Listed here are longitudinal speed of sound and Debye temperature for 12 crystals that contain germanium. They were obtained from calculations with MACE at the MACE-MPA-0 level. Unlike the other columns, the mean atomic mass is obtained from the formula and not computed.

| crystal | structure | longitudinal speed of sound (km/s) | mean atomic mass (u) | elastic Debye temperature (K) |
|---|---|---|---|---|
| CuGeAsSe | R3m | 4.0 | 72.5 | 235.3 |
| YMgGe | Cmcm | 5.1 | 61.9 | 359.6 |
| MgGeS3 | R-3 | 5.5 | 38.6 | 336.0 |
| Na5InGe2 | P2_1/m | 3.4 | 46.9 | 206.0 |
| Ge4Te3S | R3m | 3.1 | 88.2 | 187.5 |
| Sr2GePbO6 | P4/mmm | 5.8 | 55.1 | 452.7 |
| MgGeN2 | P3m1 | 7.3 | 31.2 | 577.1 |
| SiGePb | Cm | 3.3 | 102.6 | 178.5 |
| CsGeBr3 | cubic perovskite | 3.1 | 89.1 | 181.7 |
| GeSn2C | P-4m2 | 4.3 | 80.5 | 250.6 |
| BaSrCu2Ge6 | Amm2 | 3.6 | 78.8 | 220.2 |
| Ge3SnTeSe3 | P4/mmm | 4.0 | 87.6 | 247.7 |

- The longitudinal speed of sound and the Debye temperature broadly rise together: a higher longitudinal speed of sound usually comes with a higher Debye temperature.
- A counterexample is SiGePb against Ge4Te3S: its longitudinal speed of sound is higher (3.3 km/s against 3.1 km/s), but its Debye temperature of 178.5 K is lower than the 187.5 K of Ge4Te3S.
- Splitting the table by whether the crystals contain magnesium gives mean longitudinal speeds of sound of 6.0 km/s for those 3 crystals and 3.8 km/s for the others.

Not all of these crystals are known to be obtainable, and calculations of this kind cannot settle this. Some exist only on paper.